The band gap, density, effective electron mass and mean nearest-neighbour distance of crystals of space group Cm

The table lists the band gap, density, effective electron mass and mean nearest-neighbour distance of 7 crystals of space group Cm. The values were calculated with PBEsol in VASP 6.6.1.

```
crystal       band gap (eV)  density (g/cm³)  electron mass (mₑ)  mean nearest-neighbour distance (Å)
NaLaZrHfO6            3.918              6.6                 1.1                                2.129
TaNb5N10              0.753              6.4                 0.4                                1.987
Al2In3N5              0.691              5.9                 0.1                                1.968
K2Li3TlI3Br3          3.297              4.3                 0.7                                2.980
Mg3ZnTe4              1.630              4.2                 0.2                                2.710
Al5GaPN5              1.524              3.5                 0.4                                1.934
Ge2B12C               0.599              3.4                 0.3                                1.705
```

The table shows a tendency. The larger the band gap, the larger the mean nearest-neighbour distance, in most cases. NaLaZrHfO6 and K2Li3TlI3Br3 are an exception. NaLaZrHfO6 has the larger band gap (3.918 eV against 3.297 eV). Yet its mean nearest-neighbour distance is smaller, at 2.129 Å against 2.980 Å. The 3 crystals that contain nitrogen have a mean band gap of 0.989 eV. The others have a mean of 2.361 eV.